### Crystals of space group P-6m2 that contain sulfur: density of states near the Fermi level and lattice parameter a

We ran r2SCAN+rVV10 calculations in VASP for 17 crystals of space group P-6m2 that contain sulfur and report their density of states near the Fermi level and lattice parameter a in the following table. These results say nothing about whether every crystal listed can actually be made. Some of them exist only on paper.

```
crystal	DOS within 0.2 eV of the Fermi level (states/eV per atom)	a (Å)
ReSnS4	0.3	3.4202
HfMoTe2S2	0.5	3.3203
NbMoS4	0.4	3.2622
TaInS2	0.3	3.2997
NbTeS	1.1	3.4849
TiMoTe2S2	0.5	3.3837
ReWTe2S2	0.3	3.4032
ReSeS	1.0	3.3067
ZrReTe2S2	0.9	3.4155
VSnSe2S2	0.6	3.4800
NbNiS4	0.5	3.3933
HfTeS	0.4	3.6751
VWSe2S2	0.2	3.2452
ZrMoTe2S2	0.6	3.3309
NbWTe2S2	0.8	3.3315
TaTeS	1.0	3.4776
MgPbS2	0.1	4.0542
```

In this table, the density of states near the Fermi level and the lattice parameter a show no clear relation. Of all entries, MgPbS2 has the largest lattice parameter a (4.0542 Å), while VWSe2S2 has the smallest (3.2452 Å).